### Calculated distance to the site's neighbours, substitution energy and change in volume per atom of zirconium-doped crystals

For each of 11 zirconium-doped crystals, the distance to the site's neighbours, substitution energy and change in volume per atom given in the table were obtained from r2SCAN+SOC calculations carried out with the unnamed plane-wave code.

| crystal | crystal structure | defect | mean distance to neighbours (Å) | substitution energy (eV) | change in volume (%) |
|---|---|---|---|---|---|
| Ti3WC4 | R-3m | Zr-doped, cell of 32 atoms | 2.24 | 0.57 | 1.828 |
| TaC | rock salt | Zr-doped, cell of 54 atoms | 2.28 | -0.84 | 0.498 |
| HfB2 | P6/mmm | Zr-doped, cell of 24 atoms | 2.52 | 0.02 | 0.535 |
| TiS | NiAs type | Zr-doped, cell of 36 atoms | 2.55 | -0.04 | 1.260 |
| TiAlCu2 | Heusler | Zr-doped, cell of 32 atoms | 2.68 | -0.10 | 1.501 |
| Hf4Co7Ge6 | Im-3m | Zr-doped, cell of 34 atoms | 2.79 | -0.12 | 0.233 |
| TaAl3 | I4/mmm | Zr-doped, cell of 36 atoms | 2.85 | -0.45 | 1.150 |
| Au5Sn | R32 | Zr-doped, cell of 24 atoms | 2.91 | -1.95 | -0.276 |
| Ta15W | Pm-3m | Zr-doped, cell of 32 atoms | 2.94 | 0.48 | 0.710 |
| Y5Si3 | P6_3/mcm | Zr-doped, cell of 32 atoms | 3.00 | 0.32 | -1.352 |
| ScAl2 | cubic Laves | Zr-doped, cell of 24 atoms | 3.15 | -0.23 | -0.386 |

With a distance to the site's neighbours of 3.15 Å, Zr-doped ScAl2 stands at the top of the set. Zr-doped Ti3WC4 stands at the bottom, with 2.24 Å. In the majority of cases, the crystals of larger change in volume per atom are those of smaller distance to the site's neighbours. One departure from the trend concerns Zr-doped TiAlCu2 and Zr-doped TaC. With 1.501 % against 0.498 %, Zr-doped TiAlCu2 has the larger change in volume per atom, but its distance to the site's neighbours (2.68 Å) is larger than that of Zr-doped TaC (2.28 Å). All defects are taken as neutral. Their energies are given for atoms exchanged with the pure elements.